### Summary of energy above the bulk, band gap and layer spacing for sheets that contain indium

This memo collects calculated energy above the bulk, band gap and layer spacing for 9 sheets that contain indium. The calculations were run with rVV10 in the unnamed plane-wave code.

| crystal | form | energy above the bulk (J/m²) | band gap (eV) | layer spacing (Å) |
|---|---|---|---|---|
| Zn2In2S5 | 2 layers | 0.79 | 0.00 | 15.52 |
| InGe2SbS5 | 2 layers | 0.40 | 0.48 | 15.46 |
| Al2InP3 | 2 layers | 0.97 | 0.00 | 11.17 |
| InSe | 3 layers | 0.32 | 0.52 | 8.46 |
| In2SeS | 3 layers | 0.32 | 0.60 | 8.28 |
| GaInS2 | 2 layers | 0.32 | 1.12 | 8.01 |
| InBiI2Br4 | 3 layers | 0.25 | 1.90 | 6.56 |
| InSbS | 4 layers | 0.39 | 0.90 | 5.55 |
| AlIn3Se4 | 4 layers | 0.46 | 1.13 | 4.75 |

The layer spacing and the band gap mostly move in opposite directions. A crystal with a larger layer spacing usually has a smaller band gap. Compare InGe2SbS5 and Al2InP3: the layer spacing is larger for InGe2SbS5 (15.46 Å as opposed to 11.17 Å), yet the band gap of InGe2SbS5 is larger, at 0.48 eV against 0.00 eV.